Calculated minimum direct gaps of crystals that contain silicon

For 9 crystals that contain silicon, the minimum direct gaps were computed with revPBE in ABINIT 10.8.3, and the results appear in the table. The atomic positions and cells came from an earlier relaxation with r2SCAN. Unlike the other columns, the mean atomic mass required no calculation beyond the formula.

| crystal | mean atomic mass (u) | minimum direct gap (eV) |
|---|---|---|
| Si2CO6 (C222) | 18 | 6.5 |
| Si2GeO6 (C222) | 25 | 5.0 |
| SiC (zinc blende) | 20 | 4.6 |
| SiGeO4 (Imm2) | 27 | 4.4 |
| SiC (wurtzite) | 20 | 4.0 |
| Si2GeC5 (Cm) | 24 | 1.8 |
| TiSiC2 (P3m1) | 25 | 1.1 |
| ZrSiC2 (P6_3mc) | 36 | 0.9 |
| Si2Ge (P3m1) | 43 | 0.6 |

No crystal in the table exceeded the minimum direct gap of Si2CO6, which came to 6.5 eV, and none fell below the 0.6 eV of Si2Ge. The minimum direct gap and the mean atomic mass tended to move in opposite directions in this table.

One exception was Si2GeO6 compared with SiC (wurtzite). Its minimum direct gap was larger, at 5.0 eV versus 4.0 eV, but its mean atomic mass, at 25 u, was higher than the 20 u of SiC (wurtzite). The comparison of SiGeO4 with Si2GeC5 turned up a further case. The minimum direct gap of SiGeO4 was larger (4.4 eV versus 1.8 eV), and yet the mean atomic mass of SiGeO4 was higher (27 u versus 24 u). Among the 3 crystals that contain oxygen, the minimum direct gap averaged 5.3 eV, against 2.2 eV among the rest.